We calculated band gap and formation energy for 12 crystals of space group Ima2. The method was PBE and the program was VASP 6.6.1. The results are collected in the table below.

| crystal | band gap (eV) | formation energy (eV/atom) |
|---|---|---|
| Li2AlGaGe2 | 0.0 | −0.2812 |
| FeSiGe | 0.0 | −0.1444 |
| MoSiC2 | 0.0 | 0.3121 |
| GaInN2 | 0.2 | −0.1193 |
| AlInAs2 | 0.5 | −0.3432 |
| GaAlAs2 | 0.8 | −0.4147 |
| Sn2SeS3 | 0.8 | −0.3507 |
| Cs2BaSi4 | 1.2 | −0.1092 |
| K2Zn3P2Br2 | 2.2 | −0.7409 |
| BaSrI2O | 3.2 | −2.2419 |
| HfGeO4 | 3.9 | −2.4405 |
| SiO2 | 5.6 | −2.8051 |

- The highest formation energy in this set belongs to MoSiC2, and the lowest formation energy belongs to SiO2. Their values are 0.3121 eV/atom and −2.8051 eV/atom.
- Compare the columns for band gap and formation energy. Where the band gap is larger, the formation energy is mostly lower.
- Not every pair fits. Compare Cs2BaSi4 (band gap 1.2 eV, formation energy −0.1092 eV/atom) with Li2AlGaGe2 (band gap 0.0 eV, formation energy −0.2812 eV/atom). The band gap is larger for Cs2BaSi4, and yet the formation energy is higher.
- The 3 crystals that contain oxygen have a mean formation energy of −2.4958 eV/atom. For the rest, the mean is −0.2435 eV/atom.

These results come from calculations alone. They do not show that all of the crystals can be made, and some have only ever existed on paper.